A survey of crystals of three elements: computed densities of states near the Fermi level

Gathered in the table are 9 crystals of three elements, together with their densities of states near the Fermi level as calculated with GPAW using revPBE+D3(BJ). All crystals were first relaxed at the PBE level, and these structures were then used throughout. The column of mean atomic masses derives from the formulas and not from the calculations.

| crystal | structure | mean atomic mass (u) | DOS within 0.2 eV of the Fermi level (states/eV per atom) |
|---|---|---|---|
| KNaBr3 | R-3c | 60.4 | 1.272 |
| La2GaCu | P4/mmm | 102.8 | 0.933 |
| La2AlCu | P4/mmm | 92.1 | 0.866 |
| Al2CuAg2 | Immm | 66.7 | 0.296 |
| Be3BiN | Pmmm | 50.0 | 0.282 |
| GeSnN2 | R-3m | 54.8 | 0.281 |
| KGaBr3 | R3c | 69.7 | 0.203 |
| Ga2AsN | R3m | 57.1 | 0.132 |
| Be3BiSb | Pmm2 | 71.6 | 0.117 |

Within this table, the mean atomic mass and the density of states near the Fermi level show no clear relation to each other. A mean density of states near the Fermi level of 0.232 states/eV per atom is found for the 3 crystals that contain nitrogen, whereas the others reach an average of 0.615 states/eV per atom.